## The formation energy, transverse speed of sound, shear modulus and bulk modulus of crystals of two elements

The table below lists the formation energy, transverse speed of sound, shear modulus and bulk modulus of 9 crystals of two elements, calculated with r2SCAN in the unnamed code.

```json
[
  {"crystal": "CuCl", "structure": "zinc blende", "formation energy (eV/atom)": -0.5550, "transverse speed of sound (km/s)": 1.469, "shear modulus (GPa)": 9.23, "bulk modulus (GPa)": 57},
  {"crystal": "CaPd", "structure": "CsCl type", "formation energy (eV/atom)": -0.6602, "transverse speed of sound (km/s)": 1.961, "shear modulus (GPa)": 21.74, "bulk modulus (GPa)": 61},
  {"crystal": "Ca2Ge", "structure": "antifluorite", "formation energy (eV/atom)": -0.7253, "transverse speed of sound (km/s)": 3.131, "shear modulus (GPa)": 26.97, "bulk modulus (GPa)": 38},
  {"crystal": "Lu2Se3", "structure": "Immm", "formation energy (eV/atom)": -2.0870, "transverse speed of sound (km/s)": 2.108, "shear modulus (GPa)": 31.67, "bulk modulus (GPa)": 49},
  {"crystal": "Sc2Se3", "structure": "Immm", "formation energy (eV/atom)": -1.9585, "transverse speed of sound (km/s)": 2.815, "shear modulus (GPa)": 35.10, "bulk modulus (GPa)": 52},
  {"crystal": "Cu3N", "structure": "ReO3 type", "formation energy (eV/atom)": 0.2370, "transverse speed of sound (km/s)": 2.564, "shear modulus (GPa)": 41.11, "bulk modulus (GPa)": 129},
  {"crystal": "NiSi", "structure": "Pnma", "formation energy (eV/atom)": -0.4770, "transverse speed of sound (km/s)": 3.880, "shear modulus (GPa)": 91.13, "bulk modulus (GPa)": 182},
  {"crystal": "Al2Ru", "structure": "Cmcm", "formation energy (eV/atom)": -0.6883, "transverse speed of sound (km/s)": 4.024, "shear modulus (GPa)": 101.07, "bulk modulus (GPa)": 180},
  {"crystal": "NbGe2", "structure": "P6_222", "formation energy (eV/atom)": -0.3304, "transverse speed of sound (km/s)": 3.808, "shear modulus (GPa)": 118.23, "bulk modulus (GPa)": 155}
]
```

In most cases, a crystal with a higher bulk modulus also has a higher formation energy, though this should be read as a tendency rather than a strict rule. The tendency does not hold for NiSi and Cu3N. With a higher bulk modulus (182 GPa against 129 GPa), NiSi still has a lower formation energy (−0.4770 eV/atom against 0.2370 eV/atom). The formation energy ranges from −2.0870 eV/atom for Lu2Se3 up to 0.2370 eV/atom for Cu3N.